For 7 point defects in crystals that contain gallium, the maximum gap near the Fermi level and maximum atomic spin moment were calculated with PBEsol using Quantum ESPRESSO, and the results are given below.

```
crystal    crystal structure                               defect  max. gap near the Fermi level (eV)  max. spin moment of an atom (μB)
La2AlGaO6               I4/m           Zr-doped, cell of 40 atoms                                3.06                             0.340
CrGaO3                   R3c  Ga-on-Cr antisite, cell of 40 atoms                                1.44                             2.383
GaInO3                   R-3         Ga vacancy, cell of 39 atoms                                1.47                             0.391
Ga2O3                   C2/m                              5.56% N                                1.15                             0.594
GaN                 wurtzite           Na-doped, cell of 36 atoms                                1.59                             0.266
AlGaO3                   R-3           Cd-doped, cell of 40 atoms                                3.47                             0.107
GaAlN2                Pmn2_1           Fe-doped, cell of 32 atoms                                1.10                             3.416
```

As a tendency, the maximum gap near the Fermi level decreases as the maximum atomic spin moment increases, so crystals with a larger maximum atomic spin moment mostly show a smaller maximum gap near the Fermi level. Zr-doped La2AlGaO6 and Na-doped GaN break the pattern. The maximum atomic spin moment is 0.340 μB for Zr-doped La2AlGaO6 and 0.266 μB for Na-doped GaN, yet the maximum gap near the Fermi level of Zr-doped La2AlGaO6, 3.06 eV, is larger than the 1.59 eV of Na-doped GaN. Cd-doped AlGaO3 has the largest maximum gap near the Fermi level in the table, 3.47 eV, and Fe-doped GaAlN2 has the smallest, 1.10 eV. For the 3 crystals that contain aluminium, the mean maximum gap near the Fermi level comes to 2.54 eV. The remaining crystals have a mean of 1.41 eV.